This table covers 12 point defects in crystals that contain hafnium. Their defect formation energy and maximum atomic spin moment were calculated in GPAW at the PBEsol level.

| crystal | crystal structure | defect | defect formation energy (eV) | max. spin moment of an atom (μB) |
|---|---|---|---|---|
| YHfFe4 | F-43m | Y vacancy, cell of 23 atoms | 3.0 | 1.914 |
| ScHfFe4 | F-43m | Sc-on-Fe antisite, cell of 24 atoms | 1.7 | 1.610 |
| HfCo2Si2 | I4/mmm | Co-on-Hf antisite, cell of 25 atoms | 3.7 | 0.622 |
| ZrHfGe2O8 | I-4m2 | Ge vacancy (site 2 of 2), cell of 35 atoms | 11.6 | 0.503 |
| Zr3HfO8 | Amm2 | Zr vacancy (site 1 of 2), cell of 23 atoms | 16.6 | 0.414 |
| Zr2HfTiO8 | Pm | H interstitial, cell of 25 atoms | 1.0 | 0.407 |
| ZrHfO4 | P-4m2 | Zr vacancy, +1% biaxial strain in the (001) plane, cell of 23 atoms | 16.6 | 0.401 |
| HfTiAl4O10 | Amm2 | Al vacancy (site 1 of 2), cell of 47 atoms | 12.1 | 0.387 |
| ZrHfTi2O8 | Pm | H interstitial, cell of 25 atoms | 0.7 | 0.268 |
| Hf3Si3N8 | R3 | Si vacancy, cell of 27 atoms | 7.7 | 0.208 |
| HfSO | P2_13 | Hf vacancy, cell of 23 atoms | 12.0 | 0.006 |
| HfTi2WO8 | Cmm2 | O vacancy (site 3 of 4), cell of 23 atoms | 5.6 | 0.000 |

For the 8 crystals that contain oxygen, the mean defect formation energy is 9.5 eV, compared with 4.0 eV for all other entries. Here the maximum atomic spin moment does not follow the defect formation energy in any obvious way. For the defect energies, atoms are exchanged with the pure elements, and every defect is neutral.